**Surface energy and band gap of films with (11-20) faces**

The table below lists the surface energy and band gap of 13 films with (11-20) faces, calculated with PBE in VASP.

| crystal | crystal structure | film | surface energy (J/m²) | band gap (eV) |
|---|---|---|---|---|
| Zr4C3N(11-20) | R-3m | 6.6 Å | 3.01 | 0.000 |
| In4AuPt(11-20) | R-3m | 9.3 Å | 0.66 | 0.000 |
| ZrNbN2(11-20) | P-6m2 | 9.2 Å | 2.29 | 0.000 |
| HfTiC2(11-20) | R-3m | 9.6 Å | 3.45 | 0.000 |
| Zr4CN3(11-20) | R-3m | 4.9 Å | 2.86 | 0.000 |
| InAuSb2(11-20) | R3m | 6.8 Å | 0.21 | 0.196 |
| InCuSe2(11-20) | R3m | 8.3 Å | 0.26 | 0.268 |
| TaGaC2(11-20) | R3m | 8.6 Å | 1.89 | 0.574 |
| Ga2CS(11-20) | R3m | 7.0 Å | 0.94 | 0.987 |
| ZnHgSeS(11-20) | P3m1 | 6.2 Å | 0.20 | 1.600 |
| Be3CdTe2S2(11-20) | R3m | 9.8 Å | 0.21 | 1.782 |
| Na3Ag2Cl5(11-20) | R-3m | 8.1 Å | 0.25 | 2.662 |
| Sr2IBrCl2(11-20) | R3m | 9.6 Å | 0.16 | 3.757 |

Where the band gap is larger, the surface energy is usually lower. The rule does not hold for every pair. Although Ga2CS(11-20) has the larger band gap (0.987 eV, compared with 0.196 eV for InAuSb2(11-20)), its surface energy of 0.94 J/m² is higher than the 0.21 J/m² of InAuSb2(11-20). The 5 crystals that contain carbon have a mean surface energy of 2.43 J/m², compared with 0.53 J/m² for the rest. The surface energy ranges from 0.16 J/m² for Sr2IBrCl2(11-20) to 3.45 J/m² for HfTiC2(11-20).